# Density of states near the Fermi level and defect formation energy of zinc vacancies

Listed below are 9 zinc vacancies together with their density of states near the Fermi level and defect formation energy. These values were obtained from calculations with PBE performed in VASP.

| crystal | crystal structure | defect | DOS within 0.4 eV of the Fermi level (states/eV per atom) | defect formation energy (eV) |
|---|---|---|---|---|
| ZnInAg6 | P4/mmm | Zn vacancy, cell of 31 atoms | 0.3 | 0.79 |
| MnZn3 | P4/mmm | Zn vacancy (site 2 of 2), cell of 31 atoms | 0.5 | 1.01 |
| MgZn2 | cubic Laves | Zn vacancy, cell of 23 atoms | 0.3 | 0.27 |
| ZnAu | CsCl type | Zn vacancy, cell of 31 atoms | 0.3 | 0.08 |
| Ta4Zn5 | I4/mmm | Zn vacancy (14-fold site), cell of 26 atoms | 0.6 | 1.75 |
| Y2ZnPt | P4/mmm | Zn vacancy, cell of 31 atoms | 0.7 | 1.22 |
| Zr4ZnGeC2 | P-6m2 | Zn vacancy, cell of 31 atoms | 0.5 | 1.50 |
| Mg6Zn2BN | P4/mmm | Zn vacancy, cell of 39 atoms | 0.4 | 0.35 |
| ZnNi | P4/mmm | Zn vacancy, +3% biaxial strain in the (001) plane, cell of 31 atoms | 0.4 | 1.92 |

Of the crystals in the table, the Zn vacancy in ZnNi had the highest defect formation energy, at 1.92 eV, and the Zn vacancy in ZnAu the lowest, at 0.08 eV. On the whole, the defect formation energy increased with the density of states near the Fermi level, so that crystals with a higher density of states near the Fermi level mostly had a higher defect formation energy. This did not hold for the Zn vacancy in Y2ZnPt and the Zn vacancy in ZnNi. The density of states near the Fermi level of the Zn vacancy in Y2ZnPt, 0.7 states/eV per atom, exceeded that of the Zn vacancy in ZnNi, 0.4 states/eV per atom, but the defect formation energy of the Zn vacancy in Y2ZnPt was lower, at 1.22 eV against 1.92 eV. Only neutral defects were considered, and the pure elements served as the reservoir for exchanged atoms.